Computed formation energy, elastic constant C12 and density in crystals that contain arsenic

The table below lists the formation energy, elastic constant C12 and density of 13 crystals that contain arsenic. I calculated all values with PBEsol in VASP.

| crystal | structure | formation energy (eV/atom) | C12 (GPa) | density (g/cm³) |
|---|---|---|---|---|
| GaB2SbAs2 | I-4m2 | 0.1464 | 24.84 | 5.606 |
| Ag2PbAsI | P3m1 | -0.1133 | 32.27 | 7.762 |
| WSiAs | P4/nmm | -0.1437 | 164.06 | 10.426 |
| In4AsP3 | P-4m2 | -0.1953 | 29.19 | 4.992 |
| InAs | zinc blende | -0.1973 | 44.09 | 5.576 |
| Al2AsP | R-3m | -0.2988 | 63.83 | 3.897 |
| Al4SbAs2P | P3m1 | -0.3395 | 46.72 | 3.586 |
| Ga2AsP | P-4m2 | -0.3521 | 26.53 | 4.775 |
| Al2GaAs3 | I-4m2 | -0.3926 | 27.85 | 4.218 |
| Na3As | P6_3/mmc | -0.4009 | 19.38 | 2.425 |
| ScGaAsP | P3m1 | -0.5568 | 49.82 | 3.777 |
| SrSiAs2 | I-42d | -0.6088 | 47.95 | 4.451 |
| Mg2AsCl | P3m1 | -1.0226 | 37.18 | 2.887 |

The highest elastic constant C12 in the table belongs to WSiAs (164.06 GPa), the lowest to Na3As (19.38 GPa). In this table, elastic constant C12 and density are not related in any clear way.

Whether all of these crystals can be made is not something these calculations show. Some of them exist only on paper.